Effective electron mass, electron affinity and mean nearest-neighbour distance across sheets that contain tin

The table lists the effective electron mass, electron affinity and mean nearest-neighbour distance of 8 sheets that contain tin, calculated with r2SCAN+D3(BJ) in the unnamed plane-wave code.

<table>
<tr><th>crystal</th><th>form</th><th>electron mass (mₑ)</th><th>electron affinity (eV)</th><th>mean nearest-neighbour distance (Å)</th></tr>
<tr><td>FeSn2C6N6</td><td>2 layers</td><td>1.813</td><td>1.54</td><td>1.349</td></tr>
<tr><td>Pt2Sn3S10</td><td>2 layers</td><td>0.899</td><td>4.84</td><td>2.466</td></tr>
<tr><td>Ga2SnI6</td><td>2 layers</td><td>0.617</td><td>3.56</td><td>2.629</td></tr>
<tr><td>Sn2O3</td><td>2 layers</td><td>0.496</td><td>3.43</td><td>2.071</td></tr>
<tr><td>BaSnF4</td><td>2 layers</td><td>0.444</td><td>2.12</td><td>2.317</td></tr>
<tr><td>SnS2</td><td>3 layers</td><td>0.414</td><td>5.21</td><td>2.570</td></tr>
<tr><td>Sn2SeS3</td><td>3 layers</td><td>0.374</td><td>5.21</td><td>2.596</td></tr>
<tr><td>GeSnS4</td><td>2 layers</td><td>0.270</td><td>4.51</td><td>2.260</td></tr>
</table>

Compare Ga2SnI6 and Sn2SeS3: nearly equal mean nearest-neighbour distance (2.629 Å, 2.596 Å), clearly different electron affinity (3.56 eV, 5.21 eV). A larger mean nearest-neighbour distance tends to go with a larger electron affinity. Ga2SnI6 goes against this: its mean nearest-neighbour distance is larger than that of Pt2Sn3S10 (2.629 Å against 2.466 Å), yet its electron affinity is smaller (3.56 eV against 4.84 eV). Mean electron affinity: 4.94 eV for the 4 crystals that contain sulfur, 2.66 eV for the others.